This report covers 12 crystals that contain yttrium. Their minimum direct gaps were obtained from HSE06@PBE calculations carried out with GPAW 26.7.0. The crystal structures were relaxed beforehand with PBE, a different method from the one used for these values. The mean atomic mass is not a calculated property here. It is taken straight from the composition given by the formula.

```
crystal   structure  mean atomic mass (u)  minimum direct gap (eV)
YAl5N6         P3m1                 25.65                      3.9
YAsO4      I4_1/amd                 37.97                      5.6
Rb2NaYF6      Fm-3m                 39.68                      8.6
YAlGa4N6         Cm                 39.90                      3.3
KYZr2O6      P4/mmm                 40.64                      4.9
LaYNb2O8         C2                 45.13                      5.8
Cs2NaYF6      Fm-3m                 49.17                      9.0
YAlIn2N4       P3m1                 50.19                      1.6
Y2In3BN6         Cm                 51.43                      1.3
Y2GeS4        I-4m2                 54.10                      2.0
LuYTa2O8         C2                 62.81                      6.1
Ba2YTaO6      Fm-3m                 64.05                      5.2
```

The minimum direct gap spans the range from 1.3 eV for Y2In3BN6 to 9.0 eV for Cs2NaYF6. For this set of crystals there is no obvious connection between the minimum direct gap and the mean atomic mass.